### Calculated shear modulus, volume per atom and elastic constant C44 for crystals of two elements

Calculations with PBEsol in VASP give the shear modulus, volume per atom and elastic constant C44 shown here. The set holds 7 crystals of two elements. Mean atomic mass needs no calculation. The formula alone gives it.

| crystal | mean atomic mass (u) | shear modulus (GPa) | volume per atom (Å³) | C44 (GPa) |
|---|---|---|---|---|
| TlBr (CsCl type) | 142.14 | 11 | 30.0 | 10.33 |
| AgS (zinc blende) | 69.97 | 5 | 21.7 | 8.67 |
| Na2Pt (P6_3/mmc) | 80.35 | 11 | 20.6 | 6.00 |
| YAl2 (cubic Laves) | 47.62 | 64 | 19.8 | 57.86 |
| TaV2 (cubic Laves) | 94.28 | 41 | 14.6 | 35.83 |
| IrSi (P2_13) | 110.15 | 94 | 13.2 | 95.74 |
| TiO2 (P4_2/mnm) | 26.62 | 110 | 10.4 | 119.06 |

In most cases, the elastic constant C44 is higher when the shear modulus is higher. This is a tendency, not a law. One exception is Na2Pt compared with AgS. The shear modulus of Na2Pt is higher (11 GPa against 5 GPa). Its elastic constant C44, 6.00 GPa, is still lower than the 8.67 GPa of AgS. Compare the two ends. TiO2 shows the highest shear modulus, 110 GPa. AgS shows the lowest shear modulus, 5 GPa.